The following table collects density and volume per atom for 10 crystals of space group Pm-3m. These are calculated values, obtained with PBEsol using VASP. Unlike the other columns, the mean atomic mass does not come from the calculations but from the formula of each crystal.

\begin{tabular}{lrrr}
\hline
crystal & mean atomic mass (u) & density (g/cm³) & volume per atom (Å³) \\
\hline
K8Te3Se & 65 & 2.531 & 42.348 \\
Sr3AsN & 70 & 4.529 & 25.797 \\
Na3LiBr4 & 49 & 3.324 & 24.698 \\
Lu3AlC & 113 & 9.095 & 20.590 \\
Li4ICl3 & 33 & 2.848 & 19.026 \\
Li3AgCl4 & 34 & 3.116 & 18.016 \\
In4AsN3 & 72 & 7.782 & 15.370 \\
Na3AgF4 & 32 & 3.943 & 13.309 \\
KLi3F4 & 17 & 2.297 & 12.281 \\
Ta3NbB4 & 85 & 11.846 & 11.897 \\
\hline
\end{tabular}

The density ranges from 2.297 g/cm³ for KLi3F4 to 11.846 g/cm³ for Ta3NbB4. There is a tendency in the table for the density to be higher where the mean atomic mass is higher. We should not read too much into this tendency. For K8Te3Se the mean atomic mass is 65 u and for Na3AgF4 it is 32 u, so K8Te3Se has the higher mean atomic mass. Its density, however, is lower, at 2.531 g/cm³ against 3.943 g/cm³. Why is K8Te3Se the less dense crystal when its atoms are heavier? Density equals the mean atomic mass divided by the volume per atom, and in K8Te3Se each atom has more room: 42.348 Å³ compared with 13.309 Å³ for Na3AgF4. That accounts for it. If we take the 4 crystals that contain lithium, their mean density is 2.896 g/cm³. For the remaining crystals it is 6.621 g/cm³.